## Computed ionisation energy, electron affinity and mean nearest-neighbour distance for a set of sheets that contain selenium

The table below lists the ionisation energy, electron affinity and mean nearest-neighbour distance of 11 sheets that contain selenium, calculated with PBE+D3(BJ) in GPAW 26.7.0.

<table>
<tr><th>crystal</th><th>form</th><th>ionisation energy (eV)</th><th>electron affinity (eV)</th><th>mean nearest-neighbour distance (Å)</th></tr>
<tr><td>TiSeS</td><td>single layer</td><td>6.2</td><td>5.68</td><td>2.4558</td></tr>
<tr><td>TiSe2</td><td>single layer</td><td>6.1</td><td>5.56</td><td>2.5492</td></tr>
<tr><td>SnSe2</td><td>5 layers</td><td>5.8</td><td>5.29</td><td>2.7262</td></tr>
<tr><td>Pt3Se4S2</td><td>single layer</td><td>5.8</td><td>4.39</td><td>2.4560</td></tr>
<tr><td>GaIn2Se2S</td><td>2 layers</td><td>5.7</td><td>4.66</td><td>2.5261</td></tr>
<tr><td>InSe</td><td>turned 180°, Se over In</td><td>5.7</td><td>4.55</td><td>2.6555</td></tr>
<tr><td>Ga3TeSe2</td><td>single layer</td><td>5.6</td><td>3.83</td><td>2.4964</td></tr>
<tr><td>Zr2TiSe3S3</td><td>single layer</td><td>5.6</td><td>5.31</td><td>2.5121</td></tr>
<tr><td>GaSe</td><td>4 layers</td><td>5.2</td><td>4.08</td><td>2.4675</td></tr>
<tr><td>Sb2TeSe2</td><td>turned 180°, Se over Te</td><td>5.1</td><td>4.57</td><td>2.9000</td></tr>
<tr><td>MoSe2</td><td>4 layers</td><td>4.9</td><td>4.09</td><td>2.5266</td></tr>
</table>

With a mean nearest-neighbour distance of 2.9000 Å, Sb2TeSe2 stands at the top of the set. TiSeS stands at the bottom, with 2.4558 Å. For the crystals listed, ionisation energy and mean nearest-neighbour distance appear to be unrelated, at least in any clear way.